We list 15 point defects in crystals that contain indium in the table below. Each row shows the change in volume per atom and distance to the site's neighbours of one crystal. These values were computed with PBEsol in VASP 6.6.1.

| crystal | crystal structure | defect | change in volume (%) | mean distance to neighbours (Å) |
|---|---|---|---|---|
| Ga2InSb3 | P3m1 | 8.33% Si | -2.632 | 2.5138 |
| In5AgS8 | F-43m | 10% Zn | -1.942 | 2.5191 |
| GaIn2Sb2As | Imm2 | 25% Cd | -1.519 | 2.7366 |
| InN | wurtzite | Ge-doped, cell of 36 atoms | -1.404 | 1.9143 |
| InAlSb2 | Cm | Si-doped, cell of 36 atoms | -1.194 | 3.1542 |
| CaIn2 | P6_3/mmc | 8.33% Ag | -1.111 | 3.1585 |
| InAuSn2 | P-6m2 | 25% Zn | -0.650 | 2.8397 |
| GaIn3N4 | Pm | Al-doped, cell of 32 atoms | -0.528 | 1.9390 |
| InP | rock salt | Cd-doped, cell of 32 atoms | -0.228 | 2.7507 |
| Ga2In4As5P | P3m1 | S-doped, cell of 36 atoms | 0.337 | 2.6212 |
| AlIn3N4 | Pm | O-doped, cell of 32 atoms | 0.606 | 2.1372 |
| Ga2In5Sb7 | R3m | 4.76% Te | 0.820 | 2.9126 |
| In4SbAs3 | P-42m | 16.7% Se, +3% biaxial strain in the (001) plane | 1.213 | 2.7818 |
| In2AsP | Cm | 11.1% Se, −1.5% biaxial strain in the (10-10) plane | 1.348 | 2.7256 |
| YInO3 | R3c | 12.5% Ce | 2.040 | 2.3007 |

In this table, the change in volume per atom and the distance to the site's neighbours show no clear relation. The mean distance to the site's neighbours is 1.9968 Å for the 3 crystals that contain nitrogen. It is 2.7512 Å for all other crystals. Among these crystals, the distance to the site's neighbours is largest for CaIn2 with 8.33% Ag (3.1585 Å). It is smallest for Ge-doped InN (1.9143 Å).